## Table of minimum direct gaps for crystals that contain molybdenum

Calculations with SCAN in VASP yield the minimum direct gaps of the 9 crystals that contain molybdenum in the table. Structural relaxation had been carried out separately, with rev-vdW-DF2. The column of mean atomic mass is derived from the formula rather than calculated.

\begin{tabular}{lrrr}
\hline
crystal & structure & mean atomic mass (u) & minimum direct gap (eV) \\
\hline
CrMoO6 & Amm2 & 30.5 & 2.04 \\
CrMoO6 & P2\_1/m & 30.5 & 1.85 \\
MoO3 & P2\_1/m & 36.0 & 2.94 \\
MoS2 & R3m & 53.4 & 1.82 \\
WMoS4 & P-6m2 & 68.0 & 1.56 \\
Mo4Te2SeS5 & Cm & 73.2 & 0.73 \\
W3MoS8 & Imm2 & 75.3 & 1.64 \\
MoSe2 & R3m & 84.6 & 1.58 \\
W3MoSe8 & Pmm2 & 106.6 & 1.23 \\
\hline
\end{tabular}

In the table, the largest minimum direct gap belongs to MoO3 (2.94 eV) and the smallest minimum direct gap to Mo4Te2SeS5 (0.73 eV). Crystals with a higher mean atomic mass tend to have a smaller minimum direct gap. An exception is W3MoS8: its mean atomic mass is higher than that of WMoS4 (75.3 u against 68.0 u), yet its minimum direct gap is larger (1.64 eV against 1.56 eV). The comparison of MoSe2 with Mo4Te2SeS5 runs counter to the tendency as well: a higher mean atomic mass, 84.6 u as opposed to 73.2 u, goes with a minimum direct gap that is larger, 1.58 eV as opposed to 0.73 eV. A mean minimum direct gap of 2.28 eV holds for the 3 crystals that contain oxygen, and one of 1.43 eV for the others.